**The electron affinity, ionisation energy, band gap and surface energy of films that contain germanium**

This table lists the electron affinity, ionisation energy, band gap and surface energy of 11 films that contain germanium. All values were calculated with PBEsol in VASP 6.6.1.

```
crystal            crystal structure    film  electron affinity (eV)  ionisation energy (eV)  band gap (eV)  surface energy (J/m²)
ZrGeO4(010)                     Cmmm  13.4 Å                    6.16                   7.389          1.228                    1.1
CdCu2GeSe4(100)                I-42m  11.5 Å                    4.88                   5.634          0.757                    0.7
GeS2(110)                      I-42d   5.9 Å                    4.62                   6.584          1.960                    0.6
ZnGeAsP(11-20)                   R3m   3.9 Å                    4.36                   5.468          1.113                    0.6
MgGeO3(100)                     Pnma  10.3 Å                    4.28                   6.383          2.106                    1.4
GeSnTeSe(11-20)                  R3m   8.4 Å                    4.10                   4.673          0.571                    0.3
Ge3Sn2Te3Se2(010)                 Cm   8.3 Å                    4.04                   4.552          0.512                    0.3
Sc2Ge2Te3Se2(010)                 Cm   8.5 Å                    3.89                   4.736          0.845                    0.3
MgGeO2(001)                     Pnma  15.1 Å                    3.80                   5.317          1.520                    0.5
MgGeN2(100)                   Pna2_1   5.5 Å                    3.43                   4.978          1.544                    1.6
Sr2Ca2SiGe(100)               Pmn2_1   9.8 Å                    2.66                   2.900          0.242                    0.8
```

Start with the extremes. ZrGeO4(010) has the highest ionisation energy in the table, at 7.389 eV. Sr2Ca2SiGe(100) has the lowest, at 2.900 eV. A rough rule holds in this set. A higher ionisation energy tends to come with a larger electron affinity. Treat it as a tendency only. Here is a case that breaks the rule. MgGeO2(001) has an ionisation energy of 5.317 eV, GeSnTeSe(11-20) one of 4.673 eV. So the ionisation energy is higher for MgGeO2(001). Its electron affinity is 3.80 eV, though, and that is smaller than 4.10 eV for GeSnTeSe(11-20). Split the table in two. The 3 crystals that contain oxygen have a mean ionisation energy of 6.363 eV. The others have a mean of 4.941 eV.